### Transverse speed of sound and volume per atom of crystals of space group Pm-3m from calculation

Calculated transverse speed of sound and volume per atom of 10 crystals of space group Pm-3m are collected in the table. All values were obtained with LDA in Quantum ESPRESSO.

| crystal | transverse speed of sound (km/s) | volume per atom (Å³) |
|---|---|---|
| Sr3SnTe4 | 2.03 | 33.9 |
| Ba3PbSe4 | 2.00 | 32.7 |
| SnPb3Te4 | 1.93 | 31.8 |
| Sc3GaPb | 2.63 | 24.0 |
| ScPb3S4 | 2.04 | 23.1 |
| Y4AsP3 | 3.58 | 21.9 |
| Ba3CdO4 | 2.45 | 18.7 |
| BaSr3O4 | 3.16 | 17.4 |
| Ba3CdF8 | 2.19 | 17.0 |
| Li4H3I | 3.08 | 14.9 |

- The volume per atom is largest for Sr3SnTe4 (33.9 Å³) and smallest for Li4H3I (14.9 Å³).
- Crystals with a larger volume per atom tend to have a lower transverse speed of sound.
- Compared with Ba3CdF8, Y4AsP3 has a larger volume per atom (21.9 Å³ against 17.0 Å³) but a higher transverse speed of sound (3.58 km/s against 2.19 km/s), contrary to the trend.
- Averaged over the 4 crystals that contain lead, the volume per atom is 27.9 Å³, against 20.6 Å³ for the other crystals.